Listed below are 6 sheets that contain tin together with their minimum direct gap and ionisation energy, as calculated in VASP at the HSEsol level. Before these calculations, the structures were relaxed using r2SCAN, which is not the method used for the values here.

```
crystal	minimum direct gap (eV)	ionisation energy (eV)
SnO2	5.05	9.65
SnS2	2.69	7.43
HfSnS4	1.83	7.28
SnSe2	1.82	6.64
HfSnSe4	1.01	6.45
SnTe2	0.70	5.61
```

The ionisation energy ranges from 5.61 eV for SnTe2 up to 9.65 eV for SnO2. The order by ionisation energy and the order by minimum direct gap are identical for every crystal in the table.